### Calculated volume per atom and band gap of crystals of space group P4/mbm

Listed are 8 crystals of space group P4/mbm together with their volume per atom and band gap. The values were calculated in SIESTA with LDA. It is generally the case that LDA gives band gaps smaller than those measured.

```
crystal    volume per atom (Å³)  band gap (eV)
NaTaO3                    11.51          2.188
LiNbO3                    11.01          1.629
NaNbO3                    11.56          1.565
GaTlTeSe                  26.92          0.371
Sc2Ni2Sn                  15.85          0.000
Y3Au2                     23.46          0.000
AgSbO3                    12.03          0.000
Sr2HfRuO6                 12.22          0.000
```

In general, a larger volume per atom goes together with a smaller band gap in this set, although the relation is not strict. An exception is GaTlTeSe compared with AgSbO3: its volume per atom is larger, 26.92 Å³ against 12.03 Å³, yet its band gap, 0.371 eV, is larger than the 0.000 eV of AgSbO3. The 5 crystals that contain oxygen have a mean volume per atom of 11.67 Å³, against 22.08 Å³ for the remaining entries.